Work function, surface energy and density of states near the Fermi level for a set of films that contain nitrogen

Calculations with PBEsol, carried out in the unnamed code, yielded the work function, surface energy and density of states near the Fermi level of the 12 films that contain nitrogen shown in the table.

```
crystal	crystal structure	film	work function (eV)	surface energy (J/m²)	DOS within 0.2 eV of the Fermi level (states/eV per atom)
Na2MnN2(11-20)	P-3m1	7.4 Å	1.98	-0.2	0.33
BaN2(010)	C2/c	6.5 Å	1.97	0.6	0.53
ZrTi2N2O(110)	I4mm	4.4 Å	2.58	1.3	0.58
ZrTiN2(110)	P4/mmm	8.8 Å	2.38	1.5	0.44
Nb5CN4(110)	I4/m	14.8 Å	3.29	1.8	0.40
YZrN2(10-10)	R-3m	9.5 Å	3.70	2.8	0.44
Ti2N(101)	rutile	10.2 Å	3.08	2.8	0.95
ZrTi2NbN4(11-20)	R3m	4.6 Å	3.36	2.9	0.60
TiN(110)	rock salt	8.9 Å	3.13	3.0	0.39
Nb2N(10-10)	P-31m	18.2 Å	3.88	3.0	0.57
TiNbCN(11-20)	R3m	7.7 Å	3.56	3.2	0.44
Re3N(11-20)	P-6m2	5.6 Å	4.70	4.0	0.63
```

A larger work function is in general accompanied by a higher surface energy. One departure is seen for YZrN2(10-10), whose work function of 3.70 eV is larger than the 3.13 eV of TiN(110), while its surface energy of 2.8 J/m² is lower than the 3.0 J/m² of TiN(110). Values of surface energy extend from -0.2 J/m², calculated for Na2MnN2(11-20), up to 4.0 J/m², calculated for Re3N(11-20).